Calculated outward shift of the neighbours, gap between filled and empty levels and maximum shift of a host atom of point defects in crystals that contain sulfur

Listed below are 6 point defects in crystals that contain sulfur together with their outward shift of the neighbours, gap between filled and empty levels and maximum shift of a host atom, as calculated in SIESTA at the AM05 level.

```
crystal  crystal structure                                            defect  mean outward shift of neighbours (Å)  gap between filled and empty levels (eV)  max. shift of a host atom (Å)
CdPbSeS                R3m                       S vacancy, cell of 27 atoms                                -0.057                                      0.40                           0.32
CdS            zinc blende                       S vacancy, cell of 31 atoms                                -0.468                                      1.93                           0.47
SnS2                     –         S-on-Sn antisite, sheet, cell of 36 atoms                                -0.121                                      1.38                           0.13
Mg4CdS5                R3m         S vacancy (site 4 of 5), cell of 29 atoms                                -0.313                                      2.37                           0.73
Bi3SbS6                  –  S vacancy (site 3 of 6), sheet, cell of 29 atoms                                -0.232                                      0.98                           0.23
Rb2S          antifluorite                      Rb vacancy, cell of 23 atoms                                 0.133                                      0.00                           0.24
```

Of the crystals listed, the S vacancy in Mg4CdS5 has the largest gap between filled and empty levels (2.37 eV) and the Rb vacancy in Rb2S the smallest (0.00 eV). As a general trend, a crystal with a larger outward shift of the neighbours tends to have a smaller gap between filled and empty levels. One case running against this is the S-on-Sn antisite in SnS2, whose outward shift of the neighbours (-0.121 Å) exceeds that of the S vacancy in Bi3SbS6 (-0.232 Å) while its gap between filled and empty levels (1.38 eV) is larger than that of the S vacancy in Bi3SbS6 (0.98 eV). The mean gap between filled and empty levels is 1.57 eV among the 3 crystals that contain cadmium and 0.79 eV among those that do not.